## Calculated values of Debye temperature and bulk modulus for crystals of space group P3m1

The following table holds the Debye temperature and bulk modulus of 17 crystals of space group P3m1. Each value was obtained from a PET-OMat-S calculation in UPET.

| crystal | elastic Debye temperature (K) | bulk modulus (GPa) |
|---|---|---|
| TiCo8Mo3 | 472.0 | 188.7 |
| Al3CoAg | 452.1 | 110.5 |
| ZnSnN2 | 434.8 | 123.9 |
| AlCo2Cu | 432.8 | 146.2 |
| Ta3NbNi8 | 363.7 | 214.0 |
| Ga2InAsN2 | 338.3 | 94.3 |
| In6PN5 | 334.0 | 102.5 |
| AlGaInAs3 | 291.8 | 57.2 |
| Ni2AuPtSi2 | 272.4 | 138.3 |
| AlIn5As3N3 | 266.6 | 71.4 |
| Al2InSb2As | 256.2 | 48.5 |
| Zn2Cd2SeS3 | 253.6 | 56.0 |
| Co5Ag6Au | 241.7 | 117.9 |
| AlCuAg2 | 232.2 | 98.5 |
| MgCdAsCl | 183.2 | 29.3 |
| Cd4Hg2Se5S | 172.3 | 44.7 |
| Cd2HgTe2S | 159.7 | 37.8 |

At 214.0 GPa, the bulk modulus of Ta3NbNi8 is the highest in the table. At the other end stands MgCdAsCl, with 29.3 GPa. Where the bulk modulus is higher, the Debye temperature is usually higher too. Compare Co5Ag6Au with AlGaInAs3. The bulk modulus is 117.9 GPa for Co5Ag6Au and 57.2 GPa for AlGaInAs3. The Debye temperature, however, is 241.7 K for Co5Ag6Au and 291.8 K for AlGaInAs3, so it is lower for Co5Ag6Au. Averaged over the 4 crystals that contain cadmium, the bulk modulus is 42.0 GPa. For the remaining crystals the mean is 116.3 GPa.